### Calculated band gap, effective electron mass and effective hole mass of crystals that contain gallium

Here we look at 7 crystals that contain gallium. For each one, the table gives the band gap, effective electron mass and effective hole mass, calculated with r2SCAN using GPAW. Before these calculations, the crystal structures had been relaxed with a different method, PBEsol.

\begin{tabular}{lrrr}
\hline
crystal & band gap (eV) & electron mass (mₑ) & hole mass (mₑ) \\
\hline
AlGaIn6P8 (Pm) & 1.2 & 0.1 & 0.211 \\
GaIn2BN4 (Pm) & 1.1 & 0.2 & 0.330 \\
GaInO3 (R3m) & 0.9 & 0.2 & 2.285 \\
GaInP2 (Cm) & 1.6 & 0.1 & 0.209 \\
AlGa2N3 (R3) & 3.2 & 0.2 & 0.542 \\
Ga5In3N8 (Pm) & 1.2 & 0.1 & 0.346 \\
GaIn2AsP2 (Cc) & 1.1 & 0.1 & 0.189 \\
\hline
\end{tabular}

The effective electron mass does not follow the band gap in any clear way for these crystals. The largest band gap belongs to AlGa2N3 (3.2 eV), and the smallest to GaInO3 (0.9 eV). Calculations of this kind say nothing about whether each of these crystals can be made, and some of them exist only on paper.